### Ionisation energy, minimum direct gap and electron affinity of films with (100) faces

We report here the ionisation energy, minimum direct gap and electron affinity of 8 films with (100) faces, each calculated with AM05 in SIESTA 5.4.2. Each structure had been relaxed with r2SCAN before the present calculations.

| crystal | crystal structure | film | ionisation energy (eV) | minimum direct gap (eV) | electron affinity (eV) |
|---|---|---|---|---|---|
| BaZn2P2(100) | I4/mmm | 4.0 Å | 3.3 | 1.23 | 2.1 |
| YAl2N3(100) | P2_1/m | 11.1 Å | 2.4 | 0.24 | 2.2 |
| Sc3InN4(100) | I4/mmm | 11.3 Å | 3.7 | 1.16 | 2.5 |
| GaIn2Sb3(100) | Imm2 | 9.0 Å | 4.4 | 0.93 | 3.6 |
| Si3Sn(100) | C2/m | 13.2 Å, H-capped | 4.5 | 0.91 | 3.7 |
| Al4GaSb5(100) | Imm2 | 8.7 Å | 4.6 | 0.82 | 3.8 |
| In2CuAsSe2(100) | I-4m2 | 8.4 Å | 4.6 | 0.34 | 4.3 |
| GeSnO4(100) | I-4m2 | 3.9 Å | 7.4 | 2.33 | 5.1 |

Crystals with a larger electron affinity tend to have a higher ionisation energy as well. One departure from this trend involves YAl2N3(100) and BaZn2P2(100): although the electron affinity of YAl2N3(100) is larger (2.2 eV versus 2.1 eV), its ionisation energy, 2.4 eV, is lower than that of BaZn2P2(100), 3.3 eV. The electron affinity ranges from 2.1 eV for BaZn2P2(100) to 5.1 eV for GeSnO4(100).